Calculated net spin moments per atom for crystals of space group P-62m

The values of net spin moments per atom shown here for 8 crystals of space group P-62m were obtained from calculations with AM05, run in VASP. The calculations start from structures that had previously been relaxed with PBE. The mean atomic mass in the table comes from the formula of each crystal rather than from the calculations.

| crystal | mean atomic mass (u) | net moment per atom (μB) |
|---|---|---|
| FeReAs | 105.7 | 0.1 |
| ScFeGe | 57.8 | 0.6 |
| CrFeAs | 60.9 | 0.7 |
| CrNiAs | 61.9 | 1.0 |
| CrCoAs | 62.0 | 1.0 |
| CrPtAs | 107.3 | 1.1 |
| CrCuAs | 63.5 | 1.3 |
| MnFeAs | 61.9 | 1.5 |

Knowing the mean atomic mass of a crystal in this set says little about its net spin moment per atom.